### Films with (11-20) faces: electron affinity, ionisation energy and minimum direct gap

The table below lists 9 films with (11-20) faces with their electron affinity, ionisation energy and minimum direct gap, all calculated with SCAN in VASP 6.6.1. Before these calculations, the structures had been relaxed with PBEsol.

| crystal | crystal structure | film | electron affinity (eV) | ionisation energy (eV) | minimum direct gap (eV) |
|---|---|---|---|---|---|
| AlGa3AsP3(11-20) | R3m | 9.7 Å | 4.4 | 5.52 | 1.544 |
| NaSbTeSe(11-20) | R3m | 6.3 Å | 4.0 | 4.71 | 0.738 |
| Cd5Se2S3(11-20) | R3m | 8.4 Å | 4.2 | 6.14 | 1.932 |
| Zn4CdSe5(11-20) | R3m | 4.0 Å | 3.4 | 6.02 | 2.637 |
| AlIn2AsP2(11-20) | P3m1 | 8.2 Å | 4.0 | 5.48 | 1.763 |
| Ga2CuAgO4(11-20) | P-6m2 | 7.5 Å | 4.2 | 4.77 | 0.602 |
| BeO(11-20) | wurtzite | 13.5 Å | 0.9 | 7.74 | 6.833 |
| Hg2SeS(11-20) | P3m1 | 8.5 Å | 4.7 | 5.73 | 1.048 |
| Zn2Cd3Se2S3(11-20) | R3m | 4.1 Å | 3.6 | 6.14 | 2.560 |

Of all entries, BeO(11-20) has the largest minimum direct gap (6.833 eV), while the minimum direct gap of Ga2CuAgO4(11-20) is smallest (0.602 eV). There is a tendency for the ionisation energy to be higher where the minimum direct gap is larger. An exception to this is AlIn2AsP2(11-20) compared with Hg2SeS(11-20). Its minimum direct gap is larger (1.763 eV against 1.048 eV), and still its ionisation energy (5.48 eV) is lower than that of Hg2SeS(11-20) (5.73 eV).